## Films that contain oxygen: ionisation energy, minimum direct gap and electron affinity

Here we compare 7 films that contain oxygen by their ionisation energy, minimum direct gap and electron affinity. Every value comes from a PBEsol calculation in Quantum ESPRESSO. The structures come from an earlier relaxation with PBE.

```
crystal         crystal structure                    film  ionisation energy (eV)  minimum direct gap (eV)  electron affinity (eV)
TiO2(100)                       –   9 Å, O at the surface                   7.713                     2.41                    5.30
Ti2Ge3O10(001)                  –  7 Å, Ti at the surface                   5.472                     1.66                    3.93
HfGeO4(001)                I4_1/a                   7.9 Å                   7.552                     3.71                    4.08
ZrO2(001)                I4_1/amd                   8.1 Å                   6.001                     3.32                    2.79
BaSrO2(11-20)                R-3m                   9.6 Å                   2.849                     1.51                    1.33
HfSiO4(001)                P2_1/c                  10.0 Å                   5.882                     3.33                    2.56
Rb2O(10-11)                  R-3m                  18.2 Å                   1.753                     0.37                    1.43
```

Crystals with a higher ionisation energy mostly have a larger minimum direct gap as well. With an ionisation energy of 7.713 eV, TiO2(100) outranks HfSiO4(001) at 5.882 eV. Its minimum direct gap, however, comes out smaller: 2.41 eV for TiO2(100) against 3.33 eV for HfSiO4(001). HfGeO4(001) has the largest minimum direct gap in the table, 3.71 eV, while Rb2O(10-11) has the smallest, 0.37 eV.